## Calculated mean nearest-neighbour distance and density for elemental crystals

This table collects 11 elemental crystals. Their mean nearest-neighbour distance and density were calculated with the unnamed code at the HSE06 level.

| crystal | structure | mean nearest-neighbour distance (Å) | density (g/cm³) |
|---|---|---|---|
| W | Ibam | 2.6169 | 18.8 |
| Ta | Pm-3n | 2.7250 | 16.2 |
| Rh | bcc | 2.6698 | 11.7 |
| Mo | Ibam | 2.5448 | 10.2 |
| Ag | hcp | 2.9087 | 10.1 |
| Cu | hcp | 2.5554 | 8.8 |
| Cu | bcc | 2.5007 | 8.8 |
| Nb | bcc | 2.8459 | 8.7 |
| Te | P3_121 | 2.7941 | 5.8 |
| Ti | Ibam | 2.7272 | 4.6 |
| C | diamond | 1.5352 | 3.6 |

At the upper end of the density range is W, with 18.8 g/cm³. At the lower end is C, with 3.6 g/cm³. For these crystals, mean nearest-neighbour distance and density vary largely independently of each other. Ta and Ti have nearly the same mean nearest-neighbour distance (2.7250 Å and 2.7272 Å), but their densities clearly differ: 16.2 g/cm³ against 4.6 g/cm³.